The table below lists band gap, formation energy and lattice parameter a for 17 crystals of space group R3, all calculated with r2SCAN+rVV10 in the unnamed plane-wave code.

```
crystal     band gap (eV)  formation energy (eV/atom)  a (Å)
PdIClO8              0.00                       0.028   5.03
Co3PdSi4             0.00                      -0.405   6.31
Co3PtSi4             0.00                      -0.423   6.34
Co3NiSi4             0.00                      -0.499   6.20
Ni3RuSi4             0.00                      -0.514   6.34
Ti3Te5Se             0.00                      -0.912   6.49
TiFeCl6              0.00                      -1.607   6.04
MgZn3Cd2O6           1.11                      -1.688   5.79
GaIn3O6              2.07                      -1.935   5.37
TiZn2SnO6            3.18                      -2.225   5.18
ScIn3O6              2.79                      -2.382   5.45
AlGa3O6              4.23                      -2.444   4.92
NaTaNbCuO6           1.00                      -2.507   5.31
KNaTaNbO6            2.74                      -2.863   5.59
Sc2GaInO6            4.44                      -2.930   5.29
LaSc2GaO6            4.90                      -3.401   5.42
YAl3O6               5.86                      -3.432   5.01
```

The lattice parameter a ranges from 4.92 Å for AlGa3O6 to 6.49 Å for Ti3Te5Se. In most cases, a crystal whose lattice parameter a is larger has a smaller band gap.

Compared with PdIClO8, KNaTaNbO6 has a larger lattice parameter a, 5.59 Å against 5.03 Å. Even so, its band gap of 2.74 eV is larger than that of PdIClO8, 0.00 eV. A mean lattice parameter a of 5.31 Å holds for the 11 crystals that contain oxygen. For the remaining crystals it is 6.29 Å. Replacing one element by the next in its group raises the lattice parameter a at each step: Co3NiSi4 6.20 Å, Co3PdSi4 6.31 Å, Co3PtSi4 6.34 Å.